# Formation energy, lattice parameter a and maximum atomic spin moment for a set of crystals of space group Im-3 that contain oxygen

Below are calculated values of the formation energy, lattice parameter a and maximum atomic spin moment for 12 crystals of space group Im-3 that contain oxygen. The method is PBE+U, and the program is VASP 6.6.1. The column with the mean atomic mass is not a computed result. It is derived from the formula. These calculations do not show whether all of these crystals can be made. Some exist only on paper.

```
crystal      formation energy (eV/atom)  a (Å)  max. spin moment of an atom (μB)  mean atomic mass (u)
CaTi4Ni3O12                      -2.785  7.481                               1.8                  30.0
MgCo3Sn4O12                      -1.804  7.782                               2.7                  43.4
CaCr7O12                         -2.279  7.471                               3.1                  29.8
LaMg3Mn4O12                      -2.478  7.456                               3.4                  31.2
SrMn4Cr3O12                      -2.110  7.532                               3.9                  32.8
NaMn3Cr4O12                      -2.108  7.431                               3.9                  29.4
BaMn3Cr4O12                      -2.272  7.552                               4.0                  35.1
CaMn3Sn4O12                      -2.163  7.912                               4.6                  43.6
SrMn3Sn4O12                      -2.177  7.943                               4.6                  46.0
SrMn3Ge4O12                      -2.151  7.496                               4.6                  36.7
CaMn3Ge4O12                      -2.159  7.455                               4.6                  34.4
BaMn3Sn4O12                      -2.165  7.983                               4.6                  48.4
```

Of all crystals in the table, MgCo3Sn4O12 has the highest formation energy, at -1.804 eV/atom. The lowest formation energy belongs to CaTi4Ni3O12, at -2.785 eV/atom. The data give no clear trend between the maximum atomic spin moment and the formation energy. The formation energy averages -2.077 eV/atom over the 4 crystals that contain tin. Over the rest it averages -2.293 eV/atom.